**Mean nearest-neighbour distance and net spin moment per atom computed for films that contain iron**

Below are mean nearest-neighbour distance and net spin moment per atom of 9 films that contain iron. All values were calculated in VASP with r2SCAN.

| crystal | crystal structure | film | mean nearest-neighbour distance (Å) | net moment per atom (μB) |
|---|---|---|---|---|
| RbFeCl3(10-10) | P6_3/mmc | 12.2 Å | 2.64 | 0.8 |
| FeSi(001) | P2_13 | 6.6 Å | 2.31 | 0.9 |
| MnFe(110) | CsCl type | 5.9 Å | 2.46 | 3.3 |
| Al3Fe2(001) | I4/mmm | 7.1 Å | 2.40 | 0.0 |
| FePdTe2(10-10) | P-3m1 | 10.3 Å | 2.73 | 0.8 |
| GaFe(110) | CsCl type | 8.1 Å | 2.60 | 1.3 |
| LiFeO2(001) | I4_1/amd | 4.1 Å | 2.02 | 1.2 |
| TaFeO4(001) | P2_1/c | 5.1 Å | 1.88 | 0.8 |
| FeCo3(111) | Cu3Au type | 6.0 Å | 2.46 | 2.1 |

The mean nearest-neighbour distance does not follow the net spin moment per atom in any clear way here. The largest net spin moment per atom belongs to MnFe(110), at 3.3 μB. The smallest net spin moment per atom belongs to Al3Fe2(001), at 0.0 μB.